# Computed electron affinity and ionisation energy for films that contain copper

Below are the electron affinity and ionisation energy of 12 films that contain copper. All values come from calculations with r2SCAN in GPAW. Before these calculations, all structures were relaxed with PBEsol.

| crystal | crystal structure | film | electron affinity (eV) | ionisation energy (eV) |
|---|---|---|---|---|
| Li2Cu4S3(001) | – | 8 Å, Li at the surface | 2.39 | 3.1 |
| KCu3S2(100) | C2/m | 19.8 Å | 2.92 | 3.5 |
| Cu4Ag2S3(001) | – | 8 Å, Ag at the surface | 3.03 | 3.9 |
| Cu4Au2S3(001) | – | 8 Å, Au at the surface | 3.57 | 4.7 |
| AlGaCu2O4(10-10) | P-3m1 | 12.6 Å | 3.75 | 5.0 |
| Cu2BrCl(010) | Pmc2_1 | 19.9 Å | 3.99 | 5.2 |
| CuAsS(010) | Pnma | 5.6 Å | 4.01 | 5.1 |
| InCuSe2(110) | I-42d | 10.2 Å | 4.34 | 5.1 |
| Cu2GeS3(010) | Cc | 16.7 Å | 4.60 | 5.2 |
| GaCuSe2(110) | I-42d | 5.9 Å | 4.71 | 5.5 |
| CrCuS2(11-20) | R3m | 6.9 Å | 4.93 | 5.0 |
| Cu2SnS3(010) | Cc | 5.7 Å | 4.94 | 5.0 |

- At 4.94 eV, the electron affinity of Cu2SnS3(010) is the largest in the set. That of Li2Cu4S3(001), 2.39 eV, is the smallest.
- Taken over the whole table, a higher ionisation energy is mostly found together with a larger electron affinity.
- Compare CrCuS2(11-20) and Cu2BrCl(010). Although the electron affinity of CrCuS2(11-20) is larger (4.93 eV against 3.99 eV), its ionisation energy (5.0 eV) is lower than the 5.2 eV of Cu2BrCl(010).